**Crystals of space group R-3m: net spin moment per atom, density of states near the Fermi level and degree of spin polarisation near the Fermi level**

Listed below are 9 crystals of space group R-3m together with their net spin moment per atom, density of states near the Fermi level and degree of spin polarisation near the Fermi level, as calculated in VASP 6.6.1 at the r2SCAN level. We take the structures as relaxed with PBEsol, a separate method from the one behind the tabulated values.

```
crystal   net moment per atom (μB)  DOS within 0.2 eV of the Fermi level (states/eV per atom)  degree of spin polarisation (%)
Al2Ru5                       0.311                                                      0.712                              5.2
Nb2FePt3                     0.671                                                      0.728                              5.6
CoCu4Pt                      0.348                                                      0.427                             12.2
Co3Ru4                       1.006                                                      1.189                             12.7
CrWN2                        0.734                                                      0.383                             33.8
NiPd                         0.555                                                      0.609                             51.9
Al2Co5                       1.092                                                      0.719                             55.7
CoNi6Pd                      0.766                                                      0.970                             71.3
Co3Ge2S2                     0.144                                                      0.304                             90.0
```

The density of states near the Fermi level and the net spin moment per atom tend to rise together: a higher density of states near the Fermi level mostly goes with a larger net spin moment per atom. One case running against this is Al2Ru5, whose density of states near the Fermi level (0.712 states/eV per atom) exceeds that of CrWN2 (0.383 states/eV per atom) while its net spin moment per atom (0.311 μB) is smaller than that of CrWN2 (0.734 μB).